### Energy above the bulk, band gap, layer spacing and mean nearest-neighbour distance of sheets that contain molybdenum

For 10 sheets that contain molybdenum, energy above the bulk, band gap, layer spacing and mean nearest-neighbour distance were calculated with PBE+D3(BJ) in VASP 6.6.1, and the table gives the results.

| crystal | form | energy above the bulk (J/m²) | band gap (eV) | layer spacing (Å) | mean nearest-neighbour distance (Å) |
|---|---|---|---|---|---|
| ReMo2S6 | 2 layers | 0.605 | 0.0 | 5.99 | 2.39 |
| WMoO4 | 2 layers | 0.471 | 1.0 | 5.03 | 2.04 |
| Nb3MoS8 | 2 layers | 0.598 | 0.0 | 5.91 | 2.44 |
| W2Mo2SeS7 | 2 layers | 0.566 | 1.1 | 6.12 | 2.41 |
| W2Mo2Te3S5 | 2 layers | 0.501 | 1.2 | 6.82 | 2.48 |
| HfW2MoSe4S4 | 2 layers | 0.583 | 0.0 | 6.13 | 2.47 |
| V2MoSiO10 | 2 layers | 0.523 | 1.8 | 4.58 | 1.68 |
| TiWMoS6 | 2 layers | 0.587 | 0.2 | 5.92 | 2.39 |
| W3MoSe2S6 | 2 layers | 0.584 | 1.1 | 6.15 | 2.43 |
| MoPBr | 3 layers | 1.110 | 0.0 | 6.16 | 2.49 |

As a rule, though not in every case, the crystals with a larger band gap have a lower energy above the bulk. An exception is V2MoSiO10. Its band gap, 1.8 eV, is larger than that of WMoO4, 1.0 eV, but its energy above the bulk, 0.523 J/m², is higher than the 0.471 J/m² of WMoO4.